Computed density and band gap of crystals that contain zinc

We report density and band gap of 17 crystals that contain zinc, all computed with PBEsol using VASP.

```
crystal,structure,density (g/cm³),band gap (eV)
ScZn2Au,Heusler,9.80,0.00
HfTi3ZnAu,Cm,9.54,0.00
ZnCr3N,Pm-3m,7.29,0.00
ZnNi4O5,C2/m,6.99,0.00
LaZn3,Cu3Au type,6.63,0.00
ZnCdO2,Cm,6.27,0.00
BaZnTeSe,R3m,5.84,0.96
Mg2ZnCd5O8,Pm,5.76,0.19
MgZnGa4O8,F-43m,5.65,2.80
Zn12Te10SeS,P1,5.64,1.13
ZnCdSi2O6,R3,5.59,2.96
Zn2AlCuTe4,I-42m,5.54,1.16
MgZn4CdO6,P3m1,5.46,0.30
Zn4TeSeS2,I-42m,5.01,1.24
MgZn3Se4,P3m1,4.78,1.39
Zn2PI,P3m1,4.77,0.74
MgZn3F8,Immm,4.49,3.94
```

The density ranges from 4.49 g/cm³ for MgZn3F8 to 9.80 g/cm³ for ScZn2Au. Band gap and density tend to move in opposite directions across the table. MgZnGa4O8 and Zn2PI run against this trend. The band gap of MgZnGa4O8 is larger (2.80 eV against 0.74 eV), but its density is higher (5.65 g/cm³ against 4.77 g/cm³). The mean density is 5.23 g/cm³ for the 5 crystals that contain magnesium and 6.58 g/cm³ for all others.

Whether every one of these crystals can be made is not shown by these calculations. Some exist only on paper.